## Crystals of space group P-43m and their effective hole mass, band gap and effective electron mass

We calculated the effective hole mass, band gap and effective electron mass of 12 crystals of space group P-43m with mBJ, using VASP 6.6.1, and collected the results in the table. The structures used here come from an earlier relaxation with PBEsol, a different method. The mean atomic mass column needs no calculation of the crystal. The formula fixes it.

```
crystal	hole mass (mₑ)	mean atomic mass (u)	band gap (eV)	electron mass (mₑ)
Mg3PbSe4	0.92	74	2.312	0.65
Zn3CdO4	0.90	47	2.073	0.31
GaB3As4	0.23	50	0.976	0.28
Mg3ZnSe4	0.64	57	3.602	0.25
Mg3CdSe4	0.61	63	3.340	0.25
Mg3HgSe4	0.57	74	2.377	0.23
Al4Sb3As	0.24	69	1.359	0.21
MgZn3Se4	0.46	67	3.032	0.21
GaAl3As4	0.28	56	1.885	0.19
Cd4Te3Se	0.32	114	1.714	0.15
In4SbP3	0.19	84	0.808	0.10
In4Sb3P	0.09	107	0.442	0.04
```

Among these crystals, In4Sb3P has the smallest effective electron mass (0.04 mₑ) and Mg3PbSe4 the largest (0.65 mₑ). There is a clear tendency in the table. Crystals whose effective electron mass is larger usually have an effective hole mass that is larger. One pair that goes against it is GaB3As4 (effective electron mass 0.28 mₑ, effective hole mass 0.23 mₑ) and MgZn3Se4 (effective electron mass 0.21 mₑ, effective hole mass 0.46 mₑ). GaB3As4 has the larger effective electron mass, yet its effective hole mass is smaller. Al4Sb3As and Cd4Te3Se also break the trend. Of the two, Al4Sb3As has the larger effective electron mass, 0.21 mₑ compared with 0.15 mₑ, yet its effective hole mass, 0.24 mₑ, is smaller than that of Cd4Te3Se, 0.32 mₑ. Mean effective electron mass: 0.12 mₑ for the 3 crystals that contain antimony, 0.28 mₑ for all others.